For 15 crystals that contain phosphorus, the following table gives the density and longitudinal speed of sound. These values come from calculations with PET-MAD-S 1.6, carried out in UPET 0.3.1.

```
crystal       structure  density (g/cm³)  longitudinal speed of sound (km/s)
La4SbP3           Pm-3m            5.451                               4.609
AlInSbP            P3m1            4.496                               4.604
PtP2               Pa-3            9.067                               5.823
In8Sb3As2P3        P3m1            5.342                               4.010
Al6As5P              Cm            3.488                               5.972
Al2PN              P3m1            2.757                               8.772
Ta2Nb3P5           R-3m            8.041                               5.333
In4Sb3P           P-43m            5.473                               3.714
Al5B2As5P2          R3m            3.583                               6.531
Mg3P2             P-3m1            2.310                               6.973
Ga2In2Sb2AsP         Cm            5.329                               4.069
Al2Ga4AsP5         Pmm2            3.755                               6.083
Al5Ga3As4P4          Cm            3.607                               5.948
AlGa3PN3             Cm            4.885                               7.356
AuP2             P2_1/c            7.503                               4.179
```

Crystals with a higher longitudinal speed of sound tend to have a lower density, although this is a tendency rather than a strict rule. PtP2 and In8Sb3As2P3 run against this tendency. PtP2 has the higher longitudinal speed of sound (5.823 km/s against 4.010 km/s), while its density of 9.067 g/cm³ is higher than the 5.342 g/cm³ of In8Sb3As2P3.

Grouping the table in two, the 5 crystals that contain antimony reach a mean longitudinal speed of sound of 4.201 km/s, and the other crystals one of 6.297 km/s. The two ends of the table in longitudinal speed of sound are Al2PN, with 8.772 km/s, and In4Sb3P, with 3.714 km/s, the former having the highest longitudinal speed of sound and the latter the lowest longitudinal speed of sound.